## Calculated minimum direct gaps of crystals that contain tellurium

The data set covers 8 crystals that contain tellurium. Their minimum direct gaps are computed values, from LDA calculations run in FLEUR MaX-R8.1. The calculations use structures previously relaxed with a different method, PBEsol. The column giving mean atomic mass is obtained from each formula and is not an outcome of the calculations.

```
crystal             minimum direct gap (eV)  mean atomic mass (u)
Pb3TeSe2 (Immm)                         0.2                   151
Cd5Te3Se2 (I-4m2)                       0.3                   110
Cd4Te3S (Pmm2)                          0.3                   108
Li3GaPbTe4 (P-43m)                      0.7                    90
Na2Cd3Te4 (P-43m)                       0.8                    99
MgCd3Te4 (P-43m)                        0.9                   109
La2TeO2 (I4/mmm)                        2.1                    87
Y2TeO2 (I4/mmm)                         2.2                    67
```

Sorting the table by minimum direct gap shows that the mean atomic mass is mostly lower where the minimum direct gap is larger, though not in every case. One counter-example is MgCd3Te4, whose minimum direct gap of 0.9 eV is larger than the 0.7 eV of Li3GaPbTe4. Even so, its mean atomic mass is higher, at 109 u compared with 90 u. Of the crystals listed, Pb3TeSe2 has the smallest minimum direct gap (0.2 eV) and Y2TeO2 the largest (2.2 eV).